Using VASP 6.6.1 with PBE, we computed the static permittivity, minimum direct gap, lattice parameter b and maximum zone-centre phonon frequency without LO shift of 6 crystals of space group Cc that contain oxygen. The table summarizes the results.

```
crystal	static relative permittivity	minimum direct gap (eV)	b (Å)	max. phonon at Γ, no LO shift (cm⁻¹)
ZrSiN2O	9.4	3.34	5.727	988.6
TiSiN2O	9.2	2.43	5.845	930.9
SiSnN2O	7.7	2.29	5.998	930.8
HfGeN2O	7.5	3.34	6.230	855.5
SnCO4	8.6	1.86	8.627	1160.3
SiO2	3.9	5.55	8.799	1210.1
```

As the lattice parameter b rises, the static permittivity mostly drops, though not in every case. SnCO4 runs against this trend: its lattice parameter b is larger than that of SiSnN2O (8.627 Å against 5.998 Å), yet its static permittivity, at 8.6, is higher than the 7.7 of SiSnN2O. Of all entries, ZrSiN2O has the highest static permittivity, at 9.4, and SiO2 the lowest, at 3.9.